Crystals that contain silicon: calculated density, mean nearest-neighbour distance and formation energy

The density, mean nearest-neighbour distance and formation energy of 7 crystals that contain silicon were determined by LDA calculations in GPAW and are presented below. Values of the mean atomic mass follow from the formula of each crystal and are not calculation results.

\begin{tabular}{lrrrr}
\hline
crystal & density (g/cm³) & mean nearest-neighbour distance (Å) & formation energy (eV/atom) & mean atomic mass (u) \\
\hline
TaPtSi (Pnma) & 15.261 & 2.4496 & -0.75 & 134.7 \\
Pt4Si3Ge5 (P-43m) & 10.059 & 2.5267 & -0.38 & 102.3 \\
SiGe2Pb (P-4m2) & 6.280 & 2.4886 & 0.20 & 95.1 \\
WSi2 (P6\_222) & 10.132 & 2.5483 & -0.36 & 80.0 \\
HfCo6Si2Ge4 (P-6m2) & 9.289 & 2.3787 & -0.52 & 67.6 \\
Si3Ge8C (Pm) & 4.807 & 2.2567 & 0.20 & 56.4 \\
Mg3SiO (Pm-3m) & 2.736 & 2.2422 & -1.16 & 23.4 \\
\hline
\end{tabular}

The largest mean nearest-neighbour distance in the table, 2.5483 Å, belongs to WSi2, and the smallest, 2.2422 Å, to Mg3SiO. The mean nearest-neighbour distance generally follows the density, being larger in crystals whose density is higher. One departure from the trend concerns TaPtSi and Pt4Si3Ge5: the density of TaPtSi is higher (15.261 g/cm³ versus 10.059 g/cm³), yet its mean nearest-neighbour distance (2.4496 Å) is smaller than that of Pt4Si3Ge5 (2.5267 Å).

The densities given here may be slightly too high, since LDA usually yields volumes a little smaller than measured.